**Computed density, volume per atom and minimum direct gap for a set of crystals that contain germanium**

The table below lists the density, volume per atom and minimum direct gap of 10 crystals that contain germanium, calculated with r2SCAN in GPAW 26.7.0.

```
crystal                density (g/cm³)  volume per atom (Å³)  minimum direct gap (eV)
TiGeSn2Se4S4 (C2)                3.897                28.477                    1.347
ScAuGe (half-Heusler)            8.602                20.241                    1.018
NaGeNO (R3m)                     2.948                17.692                    0.876
Si6GeSn (Amm2)                   3.375                22.131                    0.632
Ti2GeO6 (C2)                     3.001                16.252                    4.347
GeC (wurtzite)                   5.883                11.945                    3.324
TiPtGe (half-Heusler)            9.970                17.520                    1.972
GeO2 (P3_121)                    4.279                13.534                    4.124
GeSnO4 (Cmmm)                    6.638                10.646                    1.737
SiGe7 (Cmm2)                     4.949                22.503                    0.232
```

The largest minimum direct gap in the table belongs to Ti2GeO6, with 4.347 eV. At the other end of the range lies SiGe7, with 0.232 eV. On the whole, a larger minimum direct gap is accompanied by a smaller volume per atom. One departure from the trend concerns Ti2GeO6 and GeSnO4. With 4.347 eV against 1.737 eV, Ti2GeO6 has the larger minimum direct gap, but its volume per atom (16.252 Å³) is larger than that of GeSnO4 (10.646 Å³). Another departure is seen for TiGeSn2Se4S4 relative to NaGeNO, where a larger minimum direct gap of 1.347 eV, against 0.876 eV, is accompanied by a volume per atom that is larger (28.477 Å³ as opposed to 17.692 Å³ for NaGeNO). The mean minimum direct gap is 2.771 eV for the 4 entries that contain oxygen and 1.421 eV for all other entries.